The table below lists the work function, density of states near the Fermi level, band gap and surface energy of 9 films that contain barium, all calculated with r2SCAN in VASP 6.6.1.

| crystal | crystal structure | film | work function (eV) | DOS within 0.2 eV of the Fermi level (states/eV per atom) | band gap (eV) | surface energy (J/m²) |
|---|---|---|---|---|---|---|
| BaAgF6(11-20) | R-3m | 3.8 Å | 7.7 | 0.305 | 0.00 | 0.2 |
| BaCu2As2(101) | I4/mmm | 11.8 Å | 4.5 | 0.461 | 0.00 | 0.7 |
| BaMgAgGe2(100) | I-4m2 | 9.0 Å | 3.3 | 0.407 | 0.00 | 0.9 |
| BaPb3(0001) | R-3m | 14.3 Å | 3.2 | 0.478 | 0.00 | 0.4 |
| Ba2IrO4(100) | I4/mmm | 8.0 Å | 3.1 | 0.747 | 0.00 | 1.0 |
| BaSi2(10-11) | CdI2 type | 11.6 Å | 3.0 | 0.398 | 0.00 | 0.5 |
| BaIrGe(100) | P4/nmm | 10.5 Å | 2.5 | 0.569 | 0.00 | 0.8 |
| Ba2N(11-20) | R-3m | 11.8 Å | 2.1 | 0.365 | 0.00 | 0.3 |
| BaN2(010) | C2/c | 8.7 Å | 1.6 | 0.546 | 0.00 | 0.7 |

On the whole, the surface energy goes up with the density of states near the Fermi level: where the density of states near the Fermi level is higher, the surface energy is mostly higher too. Compare BaN2(010) with BaMgAgGe2(100): the density of states near the Fermi level is 0.546 states/eV per atom for BaN2(010) and 0.407 states/eV per atom for BaMgAgGe2(100), so BaN2(010) has the higher density of states near the Fermi level. Even so, its surface energy of 0.7 J/m² is lower than the 0.9 J/m² of BaMgAgGe2(100).